The maximum atomic spin moment and gap between filled and empty levels of 9 point defects in crystals that contain titanium were calculated with VASP at the r2SCAN level and are collected in the table. Relaxation of the structures had been done with PBEsol ahead of these runs.

| crystal | crystal structure | defect | max. spin moment of an atom (μB) | gap between filled and empty levels (eV) |
|---|---|---|---|---|
| TiCoSb | R3m | Co-on-Ti antisite, −2% biaxial strain in the (111) plane, cell of 24 atoms | 2.323 | 0.321 |
| TiGeO4 | Cmmm | Ge vacancy, cell of 23 atoms | 0.885 | 0.562 |
| ZrTiPb2O6 | P4mm | 4.17% N | 0.473 | 0.000 |
| ZrHfTiGeO8 | I-4 | Li interstitial, cell of 25 atoms | 0.435 | 0.000 |
| BaSrTi2O6 | Cm | 16.7% P | 0.369 | 0.334 |
| ZrHfTi2O8 | Cmm2 | 12.5% P | 0.351 | 0.343 |
| Li2TiSiO5 | P4/nmm | Bi-doped, cell of 36 atoms | 0.219 | 0.417 |
| Sr3HfTi2O9 | Cmmm | Bi-doped, cell of 30 atoms | 0.198 | 0.274 |
| Hf3TiO8 | I-42m | La-doped, cell of 24 atoms | 0.139 | 0.000 |

Averaged over the 3 crystals that contain zirconium, the gap between filled and empty levels is 0.114 eV. For the others it is 0.318 eV. We see no obvious link between gap between filled and empty levels and maximum atomic spin moment in this set.